## A table of minimum direct gap and electron affinity for films with (110) faces

Each row is one of 12 films with (110) faces, and the columns give its minimum direct gap and electron affinity as calculated with LAK using VASP. The crystal structures were relaxed beforehand with another method, PBEsol.

```json
[
  {"crystal": "Cu4SO(110)", "crystal structure": "P-43m", "film": "9.6 Å", "minimum direct gap (eV)": 0.33, "electron affinity (eV)": 5.0},
  {"crystal": "LiI(110)", "crystal structure": "rock salt", "film": "4.2 Å", "minimum direct gap (eV)": 4.26, "electron affinity (eV)": 2.0},
  {"crystal": "InP(110)", "crystal structure": "–", "film": "8 Å, P at the surface", "minimum direct gap (eV)": 1.93, "electron affinity (eV)": 3.8},
  {"crystal": "BN(110)", "crystal structure": "zinc blende", "film": "6.4 Å", "minimum direct gap (eV)": 3.47, "electron affinity (eV)": 3.7},
  {"crystal": "KH(110)", "crystal structure": "rock salt", "film": "15.9 Å", "minimum direct gap (eV)": 3.56, "electron affinity (eV)": 0.6},
  {"crystal": "NaCl(110)", "crystal structure": "rock salt", "film": "4.0 Å", "minimum direct gap (eV)": 5.25, "electron affinity (eV)": 1.7},
  {"crystal": "ScInN2(110)", "crystal structure": "P4/mmm", "film": "11.4 Å", "minimum direct gap (eV)": 1.31, "electron affinity (eV)": 3.2},
  {"crystal": "Pb2SeS(110)", "crystal structure": "P4/mmm", "film": "12.0 Å", "minimum direct gap (eV)": 1.55, "electron affinity (eV)": 3.0},
  {"crystal": "Na2PS3(110)", "crystal structure": "C2/m", "film": "16.7 Å", "minimum direct gap (eV)": 3.76, "electron affinity (eV)": 1.9},
  {"crystal": "BeTe(110)", "crystal structure": "zinc blende", "film": "6.0 Å", "minimum direct gap (eV)": 2.43, "electron affinity (eV)": 3.9},
  {"crystal": "ZrSiO4(110)", "crystal structure": "I4_1/amd", "film": "9.4 Å", "minimum direct gap (eV)": 4.91, "electron affinity (eV)": 3.4},
  {"crystal": "GaIn2N3(110)", "crystal structure": "–", "film": "11 Å, Ga at the surface", "minimum direct gap (eV)": 0.69, "electron affinity (eV)": 5.1}
]
```

Crystals with a larger electron affinity mostly have a smaller minimum direct gap. Pb2SeS(110) and BN(110) break the rule: BN(110) has a larger electron affinity (3.7 eV against 3.0 eV) and still a larger minimum direct gap (3.47 eV against 1.55 eV). Take one more pair, BeTe(110) and ScInN2(110). The electron affinity is 3.9 eV for BeTe(110) and 3.2 eV for ScInN2(110), so BeTe(110) has the larger electron affinity. Still, the minimum direct gap of BeTe(110) (2.43 eV) is larger than that of ScInN2(110) (1.31 eV). Take the 3 crystals that contain indium. Their mean electron affinity is 4.0 eV, against 2.8 eV for the others. The largest electron affinity in the table belongs to GaIn2N3(110) (5.1 eV), the smallest to KH(110) (0.6 eV).